## Calculated mean nearest-neighbour distance and band gap of crystals that contain bromine

For 19 crystals that contain bromine, we calculated mean nearest-neighbour distance and band gap with PBE, using VASP 6.6.1. The results are given in the following table.

```
crystal               mean nearest-neighbour distance (Å)  band gap (eV)
Hg2BiBr (P3m1)                                      2.917          0.000
Al2PBr (R-3m)                                       2.654          0.000
V2PtP2Br2 (C2/m)                                    2.412          0.000
VBrO2 (P4/mmm)                                      2.006          0.000
Ti2PBr (P-6m2)                                      2.543          0.000
Zn2PBr (R-3m)                                       2.602          0.000
K2RuBr3Cl3 (R3m)                                    2.674          0.000
Li3AuBr4 (I4/mmm)                                   2.740          0.000
CuAgBr2 (P-4m2)                                     2.548          0.403
Ag2IBr (P4/mmm)                                     2.972          0.560
Na2SnI3Br3 (Fmm2)                                   2.803          0.581
Cs2TlSbBr6 (Fm-3m)                                  3.136          1.246
Sc2I3Br3 (P-6)                                      2.808          1.345
Cs2ZnPbBr6 (I4/m)                                   2.930          1.807
Ba2MgBr6 (P-3m1)                                    3.036          2.662
NaBr (CsCl type)                                    3.230          2.918
NaCaLaBr6 (P312)                                    2.957          3.651
Cs3Rb2KBr3Cl3 (Cmm2)                                3.550          4.234
Na2LiBr2Cl (P3m1)                                   2.838          4.288
```

A similar mean nearest-neighbour distance does not imply a similar band gap here. For Cs2ZnPbBr6 the mean nearest-neighbour distance is 2.930 Å and the band gap 1.807 eV, for NaCaLaBr6 the mean nearest-neighbour distance is 2.957 Å and the band gap 3.651 eV. When the crystals are compared pairwise, the one with the larger mean nearest-neighbour distance mostly has the larger band gap too. Against this trend, Cs2TlSbBr6 has a larger mean nearest-neighbour distance than Na2LiBr2Cl (3.136 Å versus 2.838 Å), and still the band gap of Cs2TlSbBr6 is smaller: 1.246 eV against 4.288 eV. Among the entries, 4 contain sodium. Their mean band gap is 2.860 eV, compared with 0.817 eV for the rest.